**Mean nearest-neighbour distance and density of crystals of space group P-3m1 that contain bromine**

Here are calculated values for 13 crystals of space group P-3m1 that contain bromine, covering mean nearest-neighbour distance and density, obtained with PET-MAD-S 1.6 using UPET.

| crystal | mean nearest-neighbour distance (Å) | density (g/cm³) |
|---|---|---|
| CsTlBr2 | 3.444 | 4.851 |
| KTlBr2 | 3.318 | 4.528 |
| KInBr2 | 3.306 | 3.587 |
| K2AgBr3 | 3.108 | 3.770 |
| Cs3Bi2Br9 | 3.061 | 4.604 |
| KAgBr2 | 3.013 | 4.340 |
| KAuBr2 | 3.006 | 5.609 |
| Na2CuBr3 | 2.830 | 4.115 |
| CuAg2Br3 | 2.783 | 6.421 |
| Ac2AsH2Br | 2.748 | 7.380 |
| Ac2PH2Br | 2.718 | 7.017 |
| Li2BrCl | 2.642 | 2.884 |
| Al2GaBr9 | 2.514 | 3.630 |

The mean nearest-neighbour distance is largest for CsTlBr2, at 3.444 Å, and smallest for Al2GaBr9, at 2.514 Å. In this table the density and the mean nearest-neighbour distance show no clear relation to each other.